I calculated the formation energy, volume per atom and density of 9 crystals of space group Pm-3m with PBEsol in VASP, and the table below lists the results. Mean atomic masses follow from the formulas and are given here only for comparison.

| crystal | formation energy (eV/atom) | volume per atom (Å³) | density (g/cm³) | mean atomic mass (u) |
|---|---|---|---|---|
| Ca3MnO4 | -2.587 | 12.8 | 3.9 | 30 |
| Ga3InN4 | -0.007 | 10.4 | 7.6 | 48 |
| Mg8Ge3Pb | -0.222 | 22.7 | 3.8 | 52 |
| NbO | -2.166 | 12.3 | 7.4 | 54 |
| MnCd3O4 | -1.080 | 12.5 | 7.6 | 57 |
| KLi3I4 | -1.338 | 31.3 | 3.8 | 71 |
| La3GaBr3 | -1.511 | 31.5 | 5.5 | 104 |
| Cd3SbAs | 0.405 | 27.1 | 6.6 | 107 |
| SiBi7 | 0.196 | 31.6 | 9.8 | 186 |

The largest volume per atom here belongs to SiBi7, at 31.6 Å³. At the other end is Ga3InN4, with 10.4 Å³. I see the mean atomic mass and the volume per atom rising together in most cases: a crystal with a higher mean atomic mass usually has a larger volume per atom. An exception I find is NbO, whose mean atomic mass (54 u) is higher than that of Ca3MnO4 (30 u) while its volume per atom (12.3 Å³) is smaller than that of Ca3MnO4 (12.8 Å³).